Calculated values only: effective hole mass and mean nearest-neighbour distance of 10 crystals that contain lead, obtained with VASP at the r2SCAN level. The mean atomic mass is not a calculated result. It follows directly from the formula.

```json
[
  {"crystal": "Pb4TeSeS2 (P2/m)", "mean atomic mass (u)": 137.44, "hole mass (mₑ)": 0.1, "mean nearest-neighbour distance (Å)": 3.0503},
  {"crystal": "Pb4TeSe2S (P4/mmm)", "mean atomic mass (u)": 143.30, "hole mass (mₑ)": 0.1, "mean nearest-neighbour distance (Å)": 3.0316},
  {"crystal": "Pb6Te2Se3S (Cm)", "mean atomic mass (u)": 147.28, "hole mass (mₑ)": 0.4, "mean nearest-neighbour distance (Å)": 2.9406},
  {"crystal": "CsPbIF2 (P4/mmm)", "mean atomic mass (u)": 101.00, "hole mass (mₑ)": 0.3, "mean nearest-neighbour distance (Å)": 2.8631},
  {"crystal": "ZrTiPb2O6 (Fm-3m)", "mean atomic mass (u)": 64.95, "hole mass (mₑ)": 0.5, "mean nearest-neighbour distance (Å)": 2.1543},
  {"crystal": "HfTiPb3O7 (I4mm)", "mean atomic mass (u)": 80.00, "hole mass (mₑ)": 0.7, "mean nearest-neighbour distance (Å)": 2.1185},
  {"crystal": "Nb2Pb4O9 (P-3m1)", "mean atomic mass (u)": 77.24, "hole mass (mₑ)": 1.5, "mean nearest-neighbour distance (Å)": 2.1178},
  {"crystal": "SrZrTiPbO6 (Pmm2)", "mean atomic mass (u)": 52.99, "hole mass (mₑ)": 0.6, "mean nearest-neighbour distance (Å)": 2.0646},
  {"crystal": "Ti2SnPb3O9 (P4mm)", "mean atomic mass (u)": 65.34, "hole mass (mₑ)": 0.6, "mean nearest-neighbour distance (Å)": 2.0562},
  {"crystal": "PbAs2O6 (P-31m)", "mean atomic mass (u)": 50.34, "hole mass (mₑ)": 0.6, "mean nearest-neighbour distance (Å)": 1.9211}
]
```

At 3.0503 Å, the mean nearest-neighbour distance of Pb4TeSeS2 is the largest in the set, while PbAs2O6 sits at the bottom with 1.9211 Å. A larger mean nearest-neighbour distance tends to come with a higher mean atomic mass in this set.

Compare Pb4TeSeS2 with Pb6Te2Se3S. The mean nearest-neighbour distance of Pb4TeSeS2 is 3.0503 Å, that of Pb6Te2Se3S 2.9406 Å, and yet the mean atomic mass of Pb4TeSeS2 (137.44 u) is lower than that of Pb6Te2Se3S (147.28 u). Likewise for ZrTiPb2O6 against Nb2Pb4O9: the mean nearest-neighbour distance of ZrTiPb2O6 is larger, 2.1543 Å against 2.1178 Å, yet its mean atomic mass is lower, 64.95 u against 77.24 u.